The table below lists elastic constant C12, lattice parameter a and density for 7 crystals with the cubic perovskite structure that contain oxygen, all calculated with SevenNet-l3i5 in SevenNet.

```
crystal,C12 (GPa),a (Å),density (g/cm³)
ScAlO3,151,3.65,4.103
YAlO3,131,3.72,5.291
LaAlO3,142,3.81,6.417
TiBiO3,120,3.95,8.217
SrNbO3,87,4.09,5.543
LaNbO3,107,4.09,6.775
PbBiO3,57,4.37,9.242
```

Looking at the density, PbBiO3 sits at the top with 9.242 g/cm³, while ScAlO3 is at the bottom with 4.103 g/cm³. There is a clear tendency in the table for a larger lattice parameter a to come with a higher density.

The tendency does not hold for SrNbO3 compared with TiBiO3. Although the lattice parameter a of SrNbO3 is larger, at 4.09 Å against 3.95 Å, its density of 5.543 g/cm³ is lower than the 8.217 g/cm³ of TiBiO3. Taking the 3 crystals that contain aluminium on their own gives a mean density of 5.270 g/cm³, against 7.444 g/cm³ for the others.